## Crystals of four elements and their calculated band gaps

We take 10 crystals of four elements and compare their band gaps, calculated with PBE0 using VASP. We used structures already relaxed with PBEsol and did not relax them again. Mean atomic mass is read off the composition, so it is not a result of the runs.

\begin{tabular}{lrrr}
\hline
crystal & structure & mean atomic mass (u) & band gap (eV) \\
\hline
Sc2AlInO6 & R3 & 32.77 & 6.235 \\
TiPbBi2O6 & Pmm2 & 76.90 & 3.111 \\
Ti2Ni2SiGe & P-4m2 & 52.31 & 1.635 \\
Li2HSeCl & Imma & 25.86 & 4.981 \\
Zn6Te3SeS2 & P31m & 76.51 & 2.067 \\
Sr2VInO6 & Fm-3m & 43.70 & 3.835 \\
BaLiTeF & P4/nmm & 72.72 & 4.108 \\
HfSiN2O & Cm & 50.12 & 5.204 \\
Ga2AgAuS4 & I-4 & 71.57 & 2.107 \\
Mg2Hg2TeSe3 & R3m & 101.79 & 1.475 \\
\hline
\end{tabular}

The largest band gap belongs to Sc2AlInO6, at 6.235 eV, and the smallest band gap to Mg2Hg2TeSe3, at 1.475 eV. Crystals with a larger band gap tend to have a lower mean atomic mass, though not in every case. Compare TiPbBi2O6 and Ti2Ni2SiGe. The band gap of TiPbBi2O6 is larger (3.111 eV against 1.635 eV), but its mean atomic mass is higher (76.90 u against 52.31 u). The mean band gap is 4.596 eV for the 4 crystals that contain oxygen and 2.729 eV for all the others.